Computed values for point defects in crystals that contain sulfur: density of states near the Fermi level and substitution energy

Using r2SCAN as implemented in the unnamed plane-wave code, the density of states near the Fermi level and substitution energy were computed for 12 point defects in crystals that contain sulfur. The table summarizes these values.

| crystal | crystal structure | defect | DOS within 0.4 eV of the Fermi level (states/eV per atom) | substitution energy (eV) |
|---|---|---|---|---|
| Cu2GeS3 | Imm2 | Te-doped, cell of 30 atoms | 0.09 | 0.821 |
| CuAsS | Pnma | P-doped, cell of 24 atoms | 0.15 | 0.747 |
| LaZnSbS | P4/nmm | Sr-doped, cell of 32 atoms | 0.19 | 1.435 |
| Nb4PC2S | P-6m2 | B-doped, +2.4% biaxial strain in the (0001) plane, cell of 32 atoms | 0.35 | -0.308 |
| TaWS4 | – | Nb-doped, sheet, cell of 36 atoms | 0.36 | -0.033 |
| Re3SnTe4S4 | R3m | Se-doped, cell of 48 atoms | 0.39 | 0.366 |
| Co2CuS4 | spinel | Ag-doped, cell of 28 atoms | 0.43 | 0.927 |
| TiNbS4 | Cmmm | Cl-doped, cell of 24 atoms | 0.44 | -0.938 |
| Ta3NbS8 | – | As-doped, sheet, cell of 36 atoms | 0.55 | 2.282 |
| Ni3S4 | Fd-3m | Mg-doped, cell of 28 atoms | 0.59 | -0.800 |
| TiS | NiAs type | V-doped, cell of 36 atoms | 0.62 | 1.193 |
| V5S4 | I4/m | I-doped, cell of 27 atoms | 0.65 | 3.377 |

The density of states near the Fermi level does not follow the substitution energy in any evident way here. Each defect is taken to be neutral, and its energy is computed for atoms exchanged with the pure elements.